### Computed values of electron affinity, ionisation energy and minimum direct gap for films with (110) faces

The table lists the electron affinity, ionisation energy and minimum direct gap of 10 films with (110) faces, all calculated with rSCAN in GPAW 26.7.0. All crystals were taken in structures that had already been relaxed with PBE.

```
crystal          crystal structure                     film  electron affinity (eV)  ionisation energy (eV)  minimum direct gap (eV)
SiC(110)               zinc blende          4.6 Å, H-capped                    2.39                   5.498                    3.280
LiZnN(110)                       –  10 Å, Li at the surface                    3.16                   3.944                    0.786
Li2Zn3InN3(110)                  –  10 Å, In at the surface                    3.31                   4.383                    1.078
ZnTe(110)              zinc blende                   10.9 Å                    3.47                   5.518                    2.051
GaSb(110)                        –  13 Å, Sb at the surface                    4.15                   4.784                    0.815
AlSb(110)              zinc blende                   17.6 Å                    4.18                   5.119                    1.551
Ga3Sb2As(110)                    –  13 Å, As at the surface                    4.25                   4.879                    0.650
GaCuSe2(110)                 I-42d                   10.1 Å                    4.26                   5.411                    1.151
GaAs(110)              zinc blende                   22.4 Å                    4.31                   5.223                    0.915
BP(110)                zinc blende                   20.9 Å                    5.14                   5.735                    1.697
```

No crystal in the table had an ionisation energy above that of BP(110), which was 5.735 eV, or below that of LiZnN(110), which was 3.944 eV. Crystals with a larger minimum direct gap mostly had a higher ionisation energy as well. SiC(110) and BP(110) went against this. With a minimum direct gap of 3.280 eV, SiC(110) exceeded BP(110), at 1.697 eV, yet the ionisation energy of SiC(110) was 5.498 eV and thus lower than the 5.735 eV of BP(110). A mean ionisation energy of 4.615 eV was found for the 3 crystals that contain zinc, compared with 5.236 eV for the remaining ones.